Computed volume per atom, density of states near the Fermi level and density of crystals of space group Cmmm that contain arsenic

We run PBEsol calculations in VASP on 7 crystals of space group Cmmm that contain arsenic and collect their volume per atom, density of states near the Fermi level and density in the table below.

\begin{tabular}{lrrr}
\hline
crystal & volume per atom (Å³) & DOS within 0.2 eV of the Fermi level (states/eV per atom) & density (g/cm³) \\
\hline
TaWAs4 & 16.070 & 0.467 & 11.44 \\
In4Sb3As & 25.018 & 0.524 & 7.46 \\
TaAsSe4 & 24.096 & 0.265 & 6.57 \\
NbAsF & 16.872 & 0.579 & 6.13 \\
Al4Sb3As & 20.613 & 0.454 & 5.52 \\
VAsF & 15.088 & 0.667 & 5.31 \\
TaAsS4 & 20.614 & 0.241 & 5.16 \\
\hline
\end{tabular}

If we scan the density column, TaWAs4 comes out on top and TaAsS4 ends up at the bottom. Knowing the density of a crystal here tells us little about its volume per atom. We get the density by dividing the mean atomic mass by the volume per atom. If the mass is in u and the volume in Å³, a factor of 1.6605 turns the result into g/cm³.